In a series of SIESTA calculations with PW91, the volume per atom and density were determined for 10 crystals that contain bromine, and the table summarizes the outcome. The mean atomic mass listed for each crystal follows from its formula alone and does not come from the calculations.

```
crystal,volume per atom (Å³),mean atomic mass (u),density (g/cm³)
SrBr2 (fluorite),34.47,82,3.973
CsHgBr3 (cubic perovskite),36.79,115,5.175
NaBr (rock salt),27.65,51,3.090
CsCaBr3 (cubic perovskite),38.33,83,3.575
Li4H3BrO3 (P2_1/m),12.48,14,1.920
SrHgPBr (Pmm2),30.75,100,5.388
Cd4PTe2Br (Pmm2),33.75,102,5.017
CsBrF6 (R-3),18.83,41,3.603
Na3BrO (Pm-3m),19.74,33,2.774
Cs2Sn2Br3Cl3 (Amm2),36.33,85,3.882
```

The volume per atom and the mean atomic mass broadly rise together: crystals whose volume per atom is larger usually also have a higher mean atomic mass. One pair that departs from this trend is CsCaBr3 and Cd4PTe2Br. Although the volume per atom of CsCaBr3 is larger (38.33 Å³ compared with 33.75 Å³), its mean atomic mass of 83 u is lower than the 102 u found for Cd4PTe2Br.